# Calculated mean nearest-neighbour distance, Debye temperature and elastic constant C44 for crystals of space group R3m

Listed below are 14 crystals of space group R3m together with their mean nearest-neighbour distance, Debye temperature and elastic constant C44. The values come from SevenNet-l3i5 calculations performed in SevenNet.

| crystal | mean nearest-neighbour distance (Å) | elastic Debye temperature (K) | C44 (GPa) |
|---|---|---|---|
| HfMoCN | 2.204 | 421 | 97 |
| Si11Ge3 | 2.384 | 461 | 40 |
| Sc2Zn3O6 | 2.005 | 477 | 44 |
| Zr2Hf3B4N | 2.390 | 437 | 139 |
| Ga7As5N2 | 2.252 | 260 | 24 |
| GaHgSbS | 2.502 | 178 | 16 |
| Ti5AlSiC3 | 2.248 | 640 | 83 |
| In2SbP | 2.666 | 204 | 17 |
| Tl3BiSe3 | 2.908 | 70 | 3 |
| Ga2In3AsP4 | 2.472 | 316 | 33 |
| In4BiAsP2 | 2.651 | 200 | 17 |
| Co2NiRu2 | 2.526 | 395 | 66 |
| GaHgSbSe | 2.598 | 164 | 14 |
| TiMoC | 2.103 | 433 | 52 |

The mean nearest-neighbour distances range from 2.005 Å for Sc2Zn3O6 to 2.908 Å for Tl3BiSe3. A larger mean nearest-neighbour distance usually goes with a lower Debye temperature in this table. A case that does not fit is the comparison of Si11Ge3 (mean nearest-neighbour distance 2.384 Å, Debye temperature 461 K) with HfMoCN (mean nearest-neighbour distance 2.204 Å, Debye temperature 421 K), where the larger mean nearest-neighbour distance is accompanied by a higher Debye temperature.